For each of 9 crystals that contain titanium, we calculated the volume per atom, density, minimum direct gap and formation energy with LDA, using GPAW.

```
crystal             volume per atom (Å³)  density (g/cm³)  minimum direct gap (eV)  formation energy (eV/atom)
Hf3TiO8 (P-43m)                   10.316             9.54                     3.50                     -3.7556
HfTiO4 (I4_1/a)                   10.200             7.88                     3.39                     -3.6375
ZrTiO4 (I-4m2)                    12.372             4.54                     2.57                     -3.5786
SrTiO3 (I4/mcm)                   11.483             5.31                     2.03                     -3.5377
BaCaTi2O6 (I-42m)                 11.613             5.28                     2.02                     -3.4603
LaTiAlGeO6 (F-43m)                10.728             5.92                     2.67                     -3.0171
MgTiB2O6 (R-3)                     8.801             3.58                     3.03                     -3.0112
TiGeO4 (I-4m2)                    10.822             4.72                     2.68                     -2.6595
TiSi2C3 (I-4m2)                   10.995             3.53                     0.79                     -0.0826
```

On the whole, the higher the density, the lower the formation energy. The rule does not hold for every pair. Although LaTiAlGeO6 has the higher density (5.92 g/cm³, compared with 4.54 g/cm³ for ZrTiO4), its formation energy of -3.0171 eV/atom is higher than the -3.5786 eV/atom of ZrTiO4. The density ranges from 3.53 g/cm³ for TiSi2C3 to 9.54 g/cm³ for Hf3TiO8.

It is worth remembering that LDA usually gives slightly smaller volumes than measured, and therefore slightly high densities.